**Calculated minimum direct gap and lattice parameter a for crystals of space group P3m1 that contain sulfur**

For 15 crystals of space group P3m1 that contain sulfur, the minimum direct gap and lattice parameter a were calculated with LDA using CP2K 2026.2, and the table gives the results. The mean atomic mass is not a calculated result but follows from the formula.

| crystal | minimum direct gap (eV) | a (Å) | mean atomic mass (u) |
|---|---|---|---|
| HgPbS2 | 0.843 | 4.118 | 118.0 |
| CdPb2SeS2 | 0.392 | 4.069 | 111.7 |
| MgCdS2 | 1.713 | 4.067 | 50.2 |
| MgPbS2 | 1.548 | 4.040 | 73.9 |
| Mg5HgS6 | 1.232 | 4.035 | 42.9 |
| Mg6SeS5 | 2.423 | 4.024 | 32.1 |
| In8Se7S | 0.215 | 3.965 | 94.0 |
| Zn3CdS4 | 1.430 | 3.820 | 54.6 |
| Ga8Te3Se3S2 | 0.195 | 3.810 | 77.6 |
| Ga2In2Se3S | 0.346 | 3.797 | 79.8 |
| Al8Te3Se3S2 | 1.155 | 3.788 | 56.2 |
| Zn8SeS7 | 1.533 | 3.776 | 51.7 |
| Ga8Se7S | 0.742 | 3.706 | 71.4 |
| ZrSnSe2S2 | 1.130 | 3.679 | 72.0 |
| Mo2SeS3 | 1.385 | 3.177 | 61.2 |

Of all entries, Mg6SeS5 reaches the largest minimum direct gap (2.423 eV) and Ga8Te3Se3S2 the smallest (0.195 eV). Where the minimum direct gap is larger, the mean atomic mass is usually lower. Compare HgPbS2 with Ga8Te3Se3S2: the minimum direct gap is 0.843 eV against 0.195 eV, while the mean atomic mass is 118.0 u against 77.6 u, so HgPbS2 has the higher mean atomic mass despite the larger minimum direct gap. The comparison of MgPbS2 with Mg5HgS6 gives one more exception. Although MgPbS2 has the larger minimum direct gap (1.548 eV against 1.232 eV), its mean atomic mass is higher than that of Mg5HgS6 (73.9 u against 42.9 u). Split by whether they contain magnesium, the crystals differ in mean minimum direct gap: 1.729 eV for those 4, 0.851 eV for the others. Whether every one of these crystals can be made is not settled by such calculations. Some are known only on paper.